This table lists 15 crystals of space group Pm that contain selenium. For each one it gives the lattice parameter b, band gap and mean nearest-neighbour distance. All values were calculated with LDA in CP2K. One thing to keep in mind. These calculations do not tell us whether every one of these crystals can be made. Some exist only on paper.

| crystal | b (Å) | band gap (eV) | mean nearest-neighbour distance (Å) |
|---|---|---|---|
| Hg2Pb2Te3Se | 4.427 | 0.1 | 2.8082 |
| SnSeS | 3.724 | 0.5 | 2.6120 |
| Mo2TeSe2S | 3.291 | 0.5 | 2.5032 |
| Bi2Sb2Te3Se3 | 4.194 | 0.2 | 2.9337 |
| Ga8Se7S | 3.706 | 0.8 | 2.4107 |
| Zn2Hg2Te3Se | 4.349 | 0.0 | 2.5718 |
| In4Te2SeS | 4.105 | 0.2 | 2.6374 |
| Mo4Te2SeS5 | 3.240 | 0.2 | 2.4488 |
| Cd2Hg8TeSeS8 | 4.173 | 0.0 | 2.5359 |
| Hg6Sn2TeSe7 | 4.067 | 0.0 | 2.8067 |
| GeSnSe2 | 4.027 | 0.0 | 2.6732 |
| Zn2CdHgSeS3 | 3.951 | 0.4 | 2.3825 |
| Bi2Sb6Te6Se5S | 4.153 | 0.2 | 2.9070 |
| In3SbTe3Se3 | 4.114 | 0.0 | 2.7816 |
| Fe2Te3Se | 3.758 | 0.0 | 2.4497 |

Put the lattice parameter b next to the mean nearest-neighbour distance. Mostly, when one goes up, so does the other. The trend isn't perfect. Compare Zn2Hg2Te3Se with Hg6Sn2TeSe7. Lattice parameter b: 4.349 Å and 4.067 Å. Mean nearest-neighbour distance: 2.5718 Å and 2.8067 Å. So Zn2Hg2Te3Se has the larger lattice parameter b, but its mean nearest-neighbour distance is smaller. For the mean nearest-neighbour distance, the two ends are Bi2Sb2Te3Se3 at 2.9337 Å and Zn2CdHgSeS3 at 2.3825 Å.